Results for point defects in crystals that contain lithium: gap between filled and empty levels and outward shift of the neighbours

This table holds the calculated gap between filled and empty levels and outward shift of the neighbours of 11 point defects in crystals that contain lithium. The calculations were done in the unnamed code at the r2SCAN level.

| crystal | crystal structure | defect | gap between filled and empty levels (eV) | mean outward shift of neighbours (Å) |
|---|---|---|---|---|
| KNaLi6Pb2O8 | P1 | Pb-on-Li antisite (site 6 of 6), cell of 36 atoms | 0.00 | 0.3 |
| LiBiO3 | R-3 | Bi vacancy, cell of 39 atoms | 0.56 | 0.2 |
| LiAlO2 | P4_12_12 | Al vacancy, cell of 31 atoms | 0.72 | 0.2 |
| LiIn2CuTe4 | I-4 | Li-on-Cu antisite, +2% biaxial strain in the (001) plane, cell of 32 atoms | 1.15 | 0.1 |
| Li2CuWMoO8 | P1 | Li vacancy (site 1 of 2), cell of 25 atoms | 0.02 | 0.1 |
| LiRuBi2O6 | P2_1/c | Li vacancy, cell of 39 atoms | 0.00 | 0.1 |
| LiF | rock salt | Li vacancy, cell of 31 atoms | 0.00 | 0.1 |
| Li2TaNbO6 | R3 | Li-on-Ta antisite, cell of 40 atoms | 0.00 | 0.1 |
| LiBr | rock salt | Li vacancy, cell of 53 atoms | 0.00 | 0.1 |
| Cs2LiYCl6 | Fm-3m | Cl vacancy, cell of 29 atoms | 1.01 | 0.1 |
| NaLiNb2O6 | R3 | O vacancy (4-fold site), cell of 39 atoms | 0.34 | 0.0 |

For these crystals, the gap between filled and empty levels and the outward shift of the neighbours appear to be unrelated.